# Computed change in volume per atom and distance to the site's neighbours of antimony-doped crystals that contain sulfur

Calculated values (r2SCAN+rVV10, VASP) of the change in volume per atom and distance to the site's neighbours are listed for 9 antimony-doped crystals that contain sulfur.

```
crystal,crystal structure,defect,change in volume (%),mean distance to neighbours (Å)
Mo2Te2SeS,P3m1,"Sb-doped, cell of 24 atoms",4.43,2.9209
NbMoSe2S2,P-6m2,"Sb-doped, cell of 24 atoms",3.74,2.6792
WMo3S8,Pmm2,"Sb-doped, cell of 24 atoms",2.95,2.7740
WSeS,P-6m2,"Sb-doped, cell of 24 atoms",2.16,2.7402
VPtS4,P-3m1,"Sb-doped, cell of 24 atoms",1.08,2.4979
ZrHf2Se3S3,P3m1,"Sb-doped, cell of 36 atoms",0.73,2.9454
Cd3TeSeS,P3m1,"Sb-doped, −1.5% biaxial strain in the (0001) plane, cell of 24 atoms",0.43,2.7362
Mo4Te5S3,Cm,"Sb-doped, cell of 24 atoms",0.14,2.7414
Ge4SnTe4S,R3m,"Sb-doped, cell of 30 atoms",-1.77,2.7687
```

There is no clear relation between the distance to the site's neighbours and the change in volume per atom of these crystals.